The table lists the density and lattice parameter a of 15 crystals of space group R32 that contain molybdenum, calculated with PBEsol in GPAW.

```
crystal    density (g/cm³)   a (Å)
Nb5Mo3                 9.2  7.3377
Cr3Mo3Ge2              9.2  6.7065
Mo3AsP2                8.0  5.6290
W5Mo3                 15.8  7.1000
Cr3Mo3Si2              8.1  6.6272
Ta5Mo3                14.5  7.3223
Cr3Mo3Pb2             11.5  7.1489
Nb3Al2Mo3              8.1  7.1206
Cr3Ga2Mo3              9.1  6.7207
Nb3Pt2Mo3             12.4  7.1203
W2MoN3                14.0  4.9236
Co5Mo3                10.0  6.3711
PtMo2                 14.2  4.7991
Ru5Mo3                11.5  6.8017
Cr3Mo3Sn2              9.6  6.9706
```

Of all entries, Nb5Mo3 has the largest lattice parameter a (7.3377 Å) and PtMo2 the smallest lattice parameter a (4.7991 Å). Sorting the rows by lattice parameter a leaves the density without any recognisable pattern. The lattice parameter a increases at every step of the series Cr3Mo3Si2 6.6272 Å, Cr3Mo3Ge2 6.7065 Å, Cr3Mo3Sn2 6.9706 Å, Cr3Mo3Pb2 7.1489 Å, where only one element changes down a group.